Crystals that contain zinc: density, band gap and volume per atom

For 18 crystals that contain zinc, the density, band gap and volume per atom were calculated with LDA, using VASP, and are given in the following table. The column of mean atomic masses does not derive from the calculations. It follows from the composition given by the formula.

| crystal | structure | density (g/cm³) | band gap (eV) | volume per atom (Å³) | mean atomic mass (u) |
|---|---|---|---|---|---|
| Li6ZnCl8 | Fm-3m | 2.65 | 4.289 | 16.3 | 26.0 |
| V2ZnCdO7 | C2 | 4.74 | 2.183 | 12.5 | 35.6 |
| RbZnF3 | cubic perovskite | 5.25 | 3.760 | 13.1 | 41.6 |
| MgZnCdO3 | Cm | 5.44 | 0.781 | 12.7 | 41.7 |
| Li2Zn2AsP | P-4m2 | 4.47 | 0.782 | 15.5 | 41.8 |
| SrZnSO | Cmcm | 5.03 | 2.239 | 16.6 | 50.3 |
| Sr2ZnWO6 | P2_1/c | 7.16 | 2.911 | 12.1 | 52.0 |
| Zn4SeS3 | P3m1 | 4.67 | 1.592 | 19.4 | 54.6 |
| ZnAg2SnO4 | P-3m1 | 7.17 | 0.000 | 13.4 | 58.0 |
| ZnAg2GeS4 | I-4 | 4.95 | 0.835 | 20.2 | 60.2 |
| ZnCu3 | R-3m | 9.28 | 0.000 | 11.4 | 64.0 |
| Mg3Zn2CdSe6 | P3m1 | 4.47 | 1.212 | 24.5 | 65.8 |
| Zn8Cd2TeSe4S5 | Pm | 5.17 | 0.855 | 21.7 | 67.6 |
| NbZn3 | Cu3Au type | 8.46 | 0.000 | 14.2 | 72.3 |
| ZnSiSb2 | I-42d | 5.27 | 0.506 | 26.6 | 84.2 |
| MgZnTe2 | P3m1 | 4.82 | 1.343 | 29.7 | 86.2 |
| ZnPt5Si | P4/mmm | 17.19 | 0.000 | 14.7 | 152.7 |
| ScZnAu6 | P4/mmm | 16.21 | 0.000 | 16.5 | 161.5 |

A higher density goes, as a rule, with a smaller band gap. Of Sr2ZnWO6 and Li2Zn2AsP, it is Sr2ZnWO6 that has the higher density (7.16 g/cm³, against 4.47 g/cm³ for Li2Zn2AsP). Its band gap, however, is larger: 2.911 eV against 0.782 eV.

Another case of this kind concerns RbZnF3 and Mg3Zn2CdSe6. Although the density of RbZnF3 (5.25 g/cm³) is higher than that of Mg3Zn2CdSe6 (4.47 g/cm³), the band gap of RbZnF3, 3.760 eV, is larger than the 1.212 eV found for Mg3Zn2CdSe6. Of all crystals listed, ZnPt5Si has the highest density (17.19 g/cm³) and Li6ZnCl8 the lowest (2.65 g/cm³).

The densities obtained with LDA are usually slightly too high, since the volumes it gives are slightly smaller than measured. Not all of these crystals are necessarily accessible in practice. Calculations of this kind do not settle the question, and some of the crystals exist only on paper.